Here are 10 crystals of space group R-3m. The columns show basal-plane Drude plasma energy, c-axis product of resistivity and mean free path and Fermi velocity. These are calculated values. The method is PBE, and the program is SIESTA 5.4.2.

```
crystal  basal-plane Drude plasma energy (eV)  c-axis product of resistivity and mean free path (×10⁻¹⁶ Ω m²)  mean Fermi velocity (×10⁵ m/s)
RhRu                                     9.34                                                             4.8                           5.916
CaGe2                                    1.77                                                            50.2                           4.639
Ba2N                                     2.68                                                           155.2                           3.000
LiAg                                     8.15                                                            11.1                          10.266
Ca2N                                     3.30                                                           268.5                           4.817
AuPt                                     6.95                                                            11.1                           6.365
Y2C                                      2.79                                                            38.3                           2.173
CaSi2                                    1.98                                                            37.7                           4.129
RuMo                                     9.02                                                             6.3                           5.520
CuPt                                     7.79                                                            15.2                           7.481
```

Among these crystals, RhRu has the highest basal-plane Drude plasma energy. CaGe2 has the lowest one. Compare the basal-plane Drude plasma energy with the c-axis product of resistivity and mean free path. Crystals with a higher basal-plane Drude plasma energy mostly have a smaller c-axis product of resistivity and mean free path. This is a tendency, not a rule. Ca2N and CaSi2 break this trend. Ca2N has the higher basal-plane Drude plasma energy of the two, 3.30 eV against 1.98 eV. Yet its c-axis product of resistivity and mean free path is larger: 268.5 ×10⁻¹⁶ Ω m² against 37.7 ×10⁻¹⁶ Ω m². Averages help here. The 3 crystals that contain calcium reach a mean basal-plane Drude plasma energy of 2.35 eV. The rest give a mean of 6.67 eV.